Listed below are the density, volume per atom and band gap of 7 crystals of space group Pm that contain tellurium, as calculated in the unnamed plane-wave code with r2SCAN. Whereas the other quantities were calculated, the mean atomic mass is fixed by the chemical formula.

| crystal | density (g/cm³) | volume per atom (Å³) | mean atomic mass (u) | band gap (eV) |
|---|---|---|---|---|
| Mg2Cd2TeS3 | 3.91 | 26.404 | 62.15 | 1.68 |
| Mg5CdTe6 | 4.06 | 34.040 | 83.29 | 2.54 |
| Zn2Cd2TeS3 | 4.90 | 24.550 | 72.42 | 1.16 |
| Li2YSbTeSe3 | 4.92 | 24.870 | 73.63 | 1.26 |
| MgZnCd2Te4 | 5.17 | 33.145 | 103.11 | 1.58 |
| AlCd2AgTe4 | 5.46 | 33.059 | 108.76 | 0.67 |
| PdPt3TeO3 | 11.36 | 15.842 | 108.41 | 0.00 |

The band gap ranges from 0.00 eV for PdPt3TeO3 to 2.54 eV for Mg5CdTe6. In most cases, a larger band gap is accompanied by a lower density. The tendency does not hold for MgZnCd2Te4 and Zn2Cd2TeS3. The band gap is 1.58 eV for MgZnCd2Te4 and 1.16 eV for Zn2Cd2TeS3, but the density of MgZnCd2Te4, 5.17 g/cm³, is higher than the 4.90 g/cm³ of Zn2Cd2TeS3. Separating the 3 crystals that contain magnesium from the remainder gives mean values of the band gap of 1.93 eV and 0.77 eV, respectively.